This entry lists 9 sodium-doped crystals together with their distance to the site's neighbours, substitution energy and change in volume per atom, which I obtained from PBEsol calculations in the unnamed plane-wave code.

```
crystal	crystal structure	defect	mean distance to neighbours (Å)	substitution energy (eV)	change in volume (%)
Sc2C	CdI2 type	Na-doped, cell of 27 atoms	2.550	2.53	1.405
W	bcc	Na-doped, cell of 32 atoms	2.770	3.78	0.175
InCdAgSe3	Cm	Na-doped, cell of 36 atoms	2.756	-0.09	0.236
RuO2	P4_2/mnm	Na-doped, cell of 24 atoms	2.188	-0.20	2.789
CdSbS2Br	C2/m	Na-doped, cell of 30 atoms	2.816	-0.04	-0.059
CaMgZn4As4	P2/m	Na-doped, cell of 40 atoms	2.952	1.72	-0.266
InN	wurtzite	Na-doped, cell of 48 atoms	2.337	3.41	0.528
Li7TaO6	R3	Na-doped, cell of 28 atoms	2.193	1.41	3.565
Cu2ZnSnS4	I-4	Na-doped, cell of 32 atoms	2.563	-0.81	2.758
```

- Crystals with a larger distance to the site's neighbours mostly have a smaller change in volume per atom, though not without exceptions.
- Compare Na-doped Cu2ZnSnS4 with Na-doped InN: the first has the larger distance to the site's neighbours (2.563 Å against 2.337 Å) and still the larger change in volume per atom (2.758 % against 0.528 %).
- The largest change in volume per atom here belongs to Na-doped Li7TaO6, at 3.565 %. At the other end is Na-doped CaMgZn4As4, with -0.266 %.

The defect energies are for neutral defects, with atoms exchanged with the pure elements.